Band gaps of crystals that contain iodine

The band gaps shown below were not measured but calculated, with HSEsol in VASP, for 8 crystals that contain iodine. For these calculations we started from crystal structures that had been relaxed with rev-vdW-DF2. The mean atomic mass is listed only for comparison, since it can be found from the formula without any calculation.

```
crystal           band gap (eV)  mean atomic mass (u)
MnI2 (CdI2 type)            3.0                102.91
SnPbI2Br2 (R3m)             2.7                123.25
GeSnI2Br2 (R3m)             2.4                100.82
BiIO (P4/nmm)               2.2                117.29
TiAsI (P3m1)                1.3                 83.23
TlAuI4 (P2_1/c)             0.7                151.49
VMoP2I2 (P-6m2)             0.0                 77.11
FeI2 (CdI2 type)            0.0                103.21
```

Sorting the table by mean atomic mass leaves the values of band gap in no recognisable order, so the two appear unrelated in this set. The mean atomic mass of MnI2 (102.91 u) is almost equal to that of FeI2 (103.21 u), and yet their values of band gap are clearly apart: 3.0 eV for MnI2 and 0.0 eV for FeI2.